We calculated the maximum atomic spin moments of 11 crystals that contain lithium with PBE+U. The runs were done in GPAW 26.7.0. The table below collects the results. All structures had been relaxed with PBEsol before these calculations. The mean atomic mass column requires no calculation. The formula alone determines it.

```
crystal,structure,mean atomic mass (u),max. spin moment of an atom (μB)
Li8VO6,R-3,13.5,1.115
Li2MnO2,P-3m1,20.2,4.493
LiVF3,R-3,23.0,2.579
Li2MnCoO4,I-4m2,24.0,3.637
LiMg2Mn3O8,R3m,24.9,3.377
Li2NiCuO4,Imma,25.0,0.956
K2LiMnF6,Fm-3m,25.4,3.881
LiMgFe4O8,F-43m,27.3,4.069
LiFeNi3AgO8,R3m,33.9,3.624
LiNi3AgSbO8,R3m,38.6,1.478
Cs2LiCoF6,R-3m,44.6,3.251
```

At 4.493 μB, Li2MnO2 shows the largest maximum atomic spin moment of the set. Li2NiCuO4 shows the smallest, with 0.956 μB. The table gives no clear link between the mean atomic mass and the maximum atomic spin moment. Averaged over the 4 crystals that contain manganese, the maximum atomic spin moment is 3.847 μB. The other crystals give a mean of 2.439 μB.